The table below collects the change in volume per atom and distance to the site's neighbours of 8 point defects in crystals that contain zirconium, all of which were calculated at the PBE level with Quantum ESPRESSO.

| crystal | crystal structure | defect | change in volume (%) | mean distance to neighbours (Å) |
|---|---|---|---|---|
| SrZrNb2O8 | C2 | 12.5% As | 16.10 | 2.411 |
| Zr3C2 | R3m | 25% Si | 7.08 | 2.877 |
| ZrN | NiAs type | 12.5% P | 6.66 | 2.479 |
| ZrV2 | cubic Laves | 25% Ta | 5.79 | 2.683 |
| Zr2Ni | I4/mcm | 12.5% Pt | 1.45 | 2.797 |
| ZrNb2C3 | P-3m1 | 16.7% O | 0.39 | 2.399 |
| Zr2Hf3C5 | R-3m | Nb-doped, cell of 30 atoms | -0.85 | 2.287 |
| ZrO2 | P2_1/c | 25% Nb | -1.78 | 2.136 |

- On the whole, the change in volume per atom and the distance to the site's neighbours rise together: where the change in volume per atom is larger, the distance to the site's neighbours is usually larger too.
- One departure from the trend concerns SrZrNb2O8 with 12.5% As and Zr2Ni with 12.5% Pt. Although the change in volume per atom of SrZrNb2O8 with 12.5% As is larger, at 16.10 % compared with 1.45 %, its distance to the site's neighbours is smaller, 2.411 Å against 2.797 Å.
- At one end of the range of changes in volume per atom stands SrZrNb2O8 with 12.5% As with 16.10 %, at the other ZrO2 with 25% Nb with -1.78 %.